The values in the following table are density of states near the Fermi level, Debye temperature and shear modulus for 14 crystals of three elements, all computed with PBEsol in the unnamed plane-wave code.

| crystal | structure | DOS within 0.2 eV of the Fermi level (states/eV per atom) | elastic Debye temperature (K) | shear modulus (GPa) |
|---|---|---|---|---|
| YAgSn | P-62m | 0.2 | 284 | 45.45 |
| TiAl6W | Cmmm | 0.2 | 587 | 105.63 |
| MgSn2P2 | R-3m | 0.3 | 298 | 31.18 |
| TaAl2W5 | P-4m2 | 0.3 | 404 | 143.48 |
| ScTiN2 | R-3m | 0.3 | 945 | 192.10 |
| NbWC | Pmn2_1 | 0.4 | 510 | 161.46 |
| TiGa2Ag | P4/mmm | 0.4 | 356 | 56.20 |
| HfTaAl4 | F-43m | 0.5 | 451 | 95.90 |
| Ti3In3Ir2 | P-62m | 0.5 | 344 | 75.16 |
| Al4GaCo5 | P4/mmm | 0.5 | 599 | 114.75 |
| ZrAu7Pt | Imm2 | 0.6 | 147 | 22.31 |
| Ti2TaBi | P4/mmm | 0.8 | 314 | 68.67 |
| Y3ZnN | Pm-3m | 0.8 | 403 | 62.42 |
| Nb2Co3Mo | R-3m | 1.2 | 480 | 111.43 |

Of all entries, ScTiN2 shows the highest shear modulus (192.10 GPa) and ZrAu7Pt the lowest (22.31 GPa). Broadly, a higher Debye temperature comes with a higher shear modulus in this table, although the pattern is not strict. The tendency does not hold for TiAl6W and TaAl2W5. Although TiAl6W has the higher Debye temperature, 587 K compared with 404 K, its shear modulus of 105.63 GPa is lower than the 143.48 GPa of TaAl2W5. A further exception is TiGa2Ag compared with Ti2TaBi. Although TiGa2Ag has a higher Debye temperature (356 K versus 314 K), its shear modulus of 56.20 GPa is lower than the 68.67 GPa found for Ti2TaBi. With Debye temperatures of 404 K and 403 K, TaAl2W5 and Y3ZnN are close in Debye temperature, yet the shear modulus is 143.48 GPa for TaAl2W5 and 62.42 GPa for Y3ZnN.